The volume per atom, density and formation energy of crystals that contain boron

This table brings together 8 crystals that contain boron and their volume per atom, density and formation energy. The numbers come from optB88-vdW calculations run in VASP. Unlike the other columns, the mean atomic mass needs no calculation: it comes straight from the formula.

```
crystal,structure,volume per atom (Å³),density (g/cm³),mean atomic mass (u),formation energy (eV/atom)
B4PN3,P-43m,7.40,3.26,14.53,-0.67
AlBN2,P-4m2,8.18,3.34,16.45,-1.19
CaB2C2,I4/mcm,10.51,2.71,17.14,-0.49
ScBN2,P-6m2,11.11,3.13,20.95,-0.08
GaBP2,P-4m2,15.94,3.71,35.62,-0.22
PbB2C2,I4/mcm,12.41,6.76,50.57,0.28
Mo3B2C,Amm2,11.08,8.03,53.58,-0.07
InBAsN,Amm2,19.97,4.46,53.64,-0.11
```

The volume per atom and the mean atomic mass mostly go up together in this table: a larger volume per atom usually comes with a higher mean atomic mass. Not every crystal fits, though. GaBP2 has a larger volume per atom than Mo3B2C (15.94 Å³ against 11.08 Å³), yet a lower mean atomic mass (35.62 u against 53.58 u). The volume per atom ranges from 7.40 Å³ for B4PN3 up to 19.97 Å³ for InBAsN.